## Calculated elastic constant C44 and Poisson's ratio of crystals of space group P-62m

The table below lists the elastic constant C44 and Poisson's ratio of 15 crystals of space group P-62m. All values were calculated with PBEsol in the unnamed plane-wave code.

```
crystal      C44 (GPa)  Poisson's ratio
Sc3Al3Ga2Ni        103             0.20
ZrTi5O6            147             0.25
Zr6ZnSb2            76             0.27
TaMoSi             153             0.28
TiPdSi             113             0.29
HfMoSi             118             0.29
TiNbGe             103             0.29
ZrPdSi             114             0.30
ThK2F6              15             0.31
ThRb2F6             14             0.31
ThNa2F6             23             0.32
TiVGe               82             0.32
ThCs2F6             13             0.33
ScIrSb              43             0.34
Cd6SeS5              7             0.41
```

Looking down the table, one sees that the elastic constant C44 mostly runs opposite to the Poisson's ratio: crystals with a higher Poisson's ratio usually have a lower elastic constant C44. ZrPdSi is an exception to this trend: its Poisson's ratio is higher than that of Zr6ZnSb2 (0.30 against 0.27), yet its elastic constant C44 is higher (114 GPa against 76 GPa). For the 4 crystals that contain fluorine, the mean elastic constant C44 comes to 16 GPa. The other crystals give a mean of 96 GPa. Consider ThNa2F6 23 GPa, ThK2F6 15 GPa, ThRb2F6 14 GPa, ThCs2F6 13 GPa. Here one element is exchanged for the one below it in the same group, and each exchange lowers the elastic constant C44.